This table gives the mean nearest-neighbour distance and formation energy of 11 crystals that contain phosphorus. The figures were calculated, using PET-OMAD-S within UPET 0.3.1.

| crystal | mean nearest-neighbour distance (Å) | formation energy (eV/atom) |
|---|---|---|
| In3SbP2 (C222) | 2.60 | -0.1254 |
| Ga4B3P7 (Cm) | 2.09 | -0.2673 |
| AlGaIn4As2P4 (Cm) | 2.45 | -0.2679 |
| Al6Sb3AsP2 (Cm) | 2.46 | -0.2835 |
| AlInSbP (Pmm2) | 2.52 | -0.1822 |
| La4Sb3P (Pm-3m) | 3.19 | -1.0917 |
| In2SbP3 (P-6m2) | 2.76 | 0.1135 |
| AlGa3P4 (Cm) | 2.35 | -0.4362 |
| GaPt5P (P4/mmm) | 2.52 | -0.4848 |
| Al3SbAsP (Cm) | 2.44 | -0.3345 |
| Ga2AsP (P2_13) | 2.38 | -0.2177 |

The highest formation energy in the table belongs to In2SbP3, at 0.1135 eV/atom, and the lowest to La4Sb3P, at -1.0917 eV/atom. In this table there is no clear relation between the formation energy and the mean nearest-neighbour distance. Of the crystals in the table, 4 contain indium. Their formation energy averages -0.1155 eV/atom, against -0.4451 eV/atom for the others.